### Volume per atom, band gap and density in a set of crystals that contain lithium

Below are the volume per atom, band gap and density of 10 crystals that contain lithium. We calculated them with WC, using Quantum ESPRESSO 7.5. One column is different: the mean atomic mass is taken from the formula, not from the calculations.

```
crystal               volume per atom (Å³)  band gap (eV)  density (g/cm³)  mean atomic mass (u)
NaLiB2C2 (P-3m1)                     8.511          1.032              2.5                  12.6
LiHS (Pmc2_1)                       15.295          3.267              1.4                  13.3
LiMgP (half-Heusler)                17.984          1.405              1.9                  20.7
LiCl (rock salt)                    16.325          6.296              2.2                  21.2
Li2TaZnO4 (P-6m2)                   10.976          0.000              6.1                  40.5
LiZr (CsCl type)                    18.415          0.000              4.4                  49.1
NaLiBi2O6 (R32)                     12.899          0.496              7.0                  54.4
Li2InAg (F-43m)                     17.141          0.000              5.7                  59.1
LiSc2Pt (Heusler)                   17.437          0.000              7.0                  73.0
LiAu (NiAs type)                    18.151          0.000              9.3                 102.0
```

Here density and band gap mostly move in opposite directions. A higher density usually comes with a smaller band gap. Compare NaLiBi2O6 and LiZr. NaLiBi2O6 has the higher density, 7.0 g/cm³ against 4.4 g/cm³. But its band gap, 0.496 eV, is larger than the 0.000 eV of LiZr.

Whether each crystal can be made is not shown by these calculations. Some exist only on paper.